**Band gaps calculated for crystals that contain magnesium**

For 18 crystals that contain magnesium, the band gaps were calculated with PBE using CP2K, and the results are collected in the table. The crystal structures had been relaxed beforehand with r2SCAN. The column for mean atomic mass was filled in from the formulas, not from the calculations.

```
crystal         structure  band gap (eV)  mean atomic mass (u)
MgTiO3                R3c           3.47                    24
Ca3MgF8             Pm-3m           6.53                    25
MgZrAl2O6          P4/mmm           2.01                    27
MgS                P6_3mc           3.30                    28
CaMgNi4O8             I-4           0.21                    31
BaMgS2O7             Ama2           0.58                    31
BaMg3Nb2Al2O12       I4mm           0.91                    32
Mg2HfTiO6           Fm-3m           1.18                    37
MgCdS2               R-3m           1.38                    50
Mg3Ir            P6_3/mmc           0.00                    66
Mg3Au            P6_3/mmc           0.00                    67
MgHg3S4                Pm           0.28                    94
LaMgAg2           Heusler           0.00                    95
La4Mg3InAg8         Pm-3m           0.00                   100
La2MgInAg4         P4/mmm           0.00                   106
La4MgIn3Ag8         Pm-3m           0.00                   112
MgInBi             P4/nmm           0.00                   116
MgAu3            P6_3/mmc           0.00                   154
```

A larger band gap tended to go with a lower mean atomic mass in this set. The tendency did not hold for MgCdS2 and CaMgNi4O8. Although the band gap of MgCdS2 was larger (1.38 eV, compared with 0.21 eV), its mean atomic mass came out higher (50 u, compared with 31 u). The tendency was also broken by Mg2HfTiO6 and BaMgS2O7. At 1.18 eV, the band gap of Mg2HfTiO6 was larger than the 0.58 eV of BaMgS2O7, but the mean atomic mass of Mg2HfTiO6, at 37 u, was higher than the 31 u found for BaMgS2O7.